### Crystals of 5 elements: band gap, Young's modulus and Poisson's ratio

For 14 crystals of 5 elements, we calculated the band gap, Young's modulus and Poisson's ratio with LDA, running VASP. Here is what came out.

| crystal | structure | band gap (eV) | Young's modulus (GPa) | Poisson's ratio |
|---|---|---|---|---|
| BaSrZrSnO6 | F-43m | 4.473 | 249 | 0.261 |
| Hf4TiSi2SnO16 | P-4m2 | 3.758 | 197 | 0.357 |
| Ba2ScGaO4F2 | I4/mmm | 3.527 | 205 | 0.266 |
| LaScAlBiO6 | R3 | 2.934 | 217 | 0.274 |
| BaSrTiSnO6 | Pmmm | 2.818 | 270 | 0.253 |
| BaSrHfTiO6 | Pmm2 | 2.449 | 254 | 0.256 |
| BaSrZrTiO6 | Pmm2 | 2.400 | 229 | 0.266 |
| BaSrZrTiO6 | F-43m | 2.363 | 269 | 0.259 |
| Ba6Na2BiSbO12 | R-3 | 2.224 | 116 | 0.294 |
| YScGaInN4 | P2/m | 1.453 | 218 | 0.319 |
| K2SnBiAsS6 | P3 | 1.294 | 41 | 0.306 |
| AlGaIn2SbAs3 | Pmm2 | 0.168 | 81 | 0.282 |
| AlGaIn2SbAs3 | Pm | 0.000 | 79 | 0.285 |
| AlGaIn2Sb3As | Pmm2 | 0.000 | 68 | 0.287 |

Where the Young's modulus is higher, the Poisson's ratio is usually lower. A case that breaks the pattern is YScGaInN4 next to AlGaIn2SbAs3 (Pmm2). Its Young's modulus is higher, 218 GPa compared with 81 GPa, and still its Poisson's ratio is higher, 0.319 compared with 0.282. Likewise, Hf4TiSi2SnO16 has a higher Young's modulus than AlGaIn2Sb3As (197 GPa and 68 GPa), while its Poisson's ratio is higher, with 0.357 for Hf4TiSi2SnO16 and 0.287 for AlGaIn2Sb3As.